## Computed band gap, electron affinity and ionisation energy for films that contain germanium

This entry gives the calculated band gap, electron affinity and ionisation energy for 8 films that contain germanium, obtained with HISS in the unnamed plane-wave code. The crystal structures come from an earlier relaxation with a different method, HSE06.

| crystal | crystal structure | film | band gap (eV) | electron affinity (eV) | ionisation energy (eV) |
|---|---|---|---|---|---|
| GeO2(10-11) | P3_121 | 13.8 Å | 3.03 | 6.38 | 9.4 |
| Ag2GeTeS2(100) | Imm2 | 8.3 Å | 2.27 | 4.09 | 6.4 |
| Ga2GeTe(110) | I-42d | 16.8 Å | 1.32 | 3.81 | 5.1 |
| In2GeTe(110) | I-42d | 4.5 Å | 1.96 | 3.54 | 5.5 |
| GeN2(001) | Pa-3 | 4.7 Å | 2.90 | 3.13 | 6.0 |
| Ca2Ge3O8(110) | C2/m | 15.4 Å | 5.83 | 2.74 | 8.6 |
| SrGeF6(001) | Fm-3m | 12.6 Å | 9.36 | 2.03 | 11.4 |
| K2Ge2Pb2O7(10-10) | P-3 | 10.0 Å | 4.02 | 1.86 | 5.9 |

In most pairs of crystals, the one with the higher ionisation energy also has the larger band gap. Compared with K2Ge2Pb2O7(10-10), Ag2GeTeS2(100) has a higher ionisation energy (6.4 eV against 5.9 eV) and still a band gap that is smaller (2.27 eV against 4.02 eV). Averaged over the 3 crystals that contain tellurium, the ionisation energy is 5.7 eV. The remaining crystals average 8.3 eV. The table places SrGeF6(001) at the top in ionisation energy with 11.4 eV and Ga2GeTe(110) at the bottom with 5.1 eV.